## Overview of maximum shift of a host atom, outward shift of the neighbours and defect formation energy for point defects in crystals that contain antimony

Below are 9 point defects in crystals that contain antimony with their maximum shift of a host atom, outward shift of the neighbours and defect formation energy, as calculated in UPET with PET-OMat-S+D3(BJ).

```
crystal       crystal structure                                                    defect  max. shift of a host atom (Å)  mean outward shift of neighbours (Å)  defect formation energy (eV)
Al5GaSb6                   P3m1                Sb vacancy (site 4 of 6), cell of 47 atoms                          1.056                                 -0.54                         2.797
Sb2TeSeS                    R3m                        Se-on-S antisite, cell of 35 atoms                          0.062                                  0.06                         0.157
AlGa3In3Sb7                 R3m         Ga-on-Sb antisite (site 6 of 7), cell of 42 atoms                          0.202                                 -0.16                         0.973
InSb                zinc blende                       Sb-on-In antisite, cell of 32 atoms                          0.104                                  0.10                         1.198
GaSb                zinc blende                              Ga vacancy, cell of 31 atoms                          0.390                                 -0.39                         1.561
BiSb3Te4Se2                   –  Sb-on-Se antisite (site 2 of 2), sheet, cell of 20 atoms                          0.119                                 -0.02                         0.970
Sb6Te8Se                     Cm                Sb vacancy (site 4 of 6), cell of 29 atoms                          0.165                                 -0.06                         1.305
Al3In3Sb4As2               P3m1         As-on-Sb antisite (site 2 of 4), cell of 48 atoms                          0.155                                 -0.13                        -0.402
Sb4AsTe4Br                    –         Te vacancy (site 1 of 4), sheet, cell of 19 atoms                          0.695                                 -0.30                         1.159
```

The largest outward shift of the neighbours in the table belongs to the Sb-on-In antisite in InSb (0.10 Å), the smallest outward shift of the neighbours to the Sb vacancy in Al5GaSb6 (-0.54 Å). There is a rough trend that the maximum shift of a host atom is smaller where the outward shift of the neighbours is larger. The Sb-on-In antisite in InSb and the Se-on-S antisite in Sb2TeSeS go the other way. Although the outward shift of the neighbours of the Sb-on-In antisite in InSb (0.10 Å) is larger than that of the Se-on-S antisite in Sb2TeSeS (0.06 Å), the maximum shift of a host atom of the Sb-on-In antisite in InSb (0.104 Å) is larger than that of the Se-on-S antisite in Sb2TeSeS (0.062 Å). Looking at the 3 crystals that contain gallium, their outward shift of the neighbours averages -0.36 Å. The other crystals average -0.06 Å.